# Calculated values of density and elastic constant C13 across crystals that contain oxygen

We compute the density and elastic constant C13 of 18 crystals that contain oxygen with MACE-MPA-0, using MACE 0.3.16, and collect the results in the table below.

```
crystal               density (g/cm³)  C13 (GPa)
ScInO3 (P6_3/mmc)                 5.2       81.3
TiMn2SnO6 (R3)                    5.2      107.9
Ti2ZnCdO6 (R3)                    5.4       90.1
SrCaCd2O4 (P4/mmm)                5.6       -4.3
BaSrGe2O6 (P4/mmm)                6.4      108.2
Ba4Zr3SnO12 (P4/mmm)              6.2       80.2
YAl2InO6 (P-3m1)                  5.0      137.5
Al2TeO6 (P4_2/mnm)                5.2      147.7
Mg4SnO5 (R-3m)                    4.5       66.8
Mg4HgO5 (R-3m)                    5.9       74.5
LiAgBi2O6 (R3)                    7.7       56.9
Sc2PtSnO6 (P-6m2)                 6.3      104.0
TaNb3CO3 (R3m)                    9.6      187.2
YbLaAl2O6 (P-3m1)                 6.0      103.4
ZnAl2SnO6 (P-6m2)                 4.8       84.0
ZnSiO3 (R-3)                      5.0       72.5
LiHf2BiO6 (R3)                    8.3       44.3
Ni3SO6 (R3)                       5.4      138.8
```

TaNb3CO3 has the highest density in the table (9.6 g/cm³), and Mg4SnO5 has the lowest density (4.5 g/cm³). We find no clear trend linking the density to the elastic constant C13 across these crystals.